Below are r2SCAN values of density of states near the Fermi level and work function for 8 films that contain bismuth, obtained with GPAW. Structures were relaxed beforehand with PBEsol.

| crystal | crystal structure | film | DOS within 0.2 eV of the Fermi level (states/eV per atom) | work function (eV) |
|---|---|---|---|---|
| PdBi2(010) | C2/m | 6.4 Å | 0.523 | 4.2 |
| SrBi3(111) | Cu3Au type | 14.4 Å | 0.572 | 3.6 |
| YBi(001) | rock salt | 18.7 Å | 0.089 | 4.1 |
| Hf2Ge2BiSb(100) | – | 8 Å, Bi at the surface | 0.520 | 4.0 |
| BiAs(100) | – | 11 Å, As at the surface | 0.105 | 4.4 |
| Ni3Bi2As4(111) | – | 10 Å, Bi at the surface | 0.625 | 4.0 |
| GaRu2Bi(001) | P2_1 | 15.2 Å | 0.796 | 4.3 |
| AuSnBi(11-20) | P3m1 | 8.4 Å | 0.563 | 4.3 |

Among these crystals, GaRu2Bi(001) shows the highest density of states near the Fermi level and YBi(001) the lowest, with 0.796 states/eV per atom and 0.089 states/eV per atom. Work function and density of states near the Fermi level show no clear relation in this table.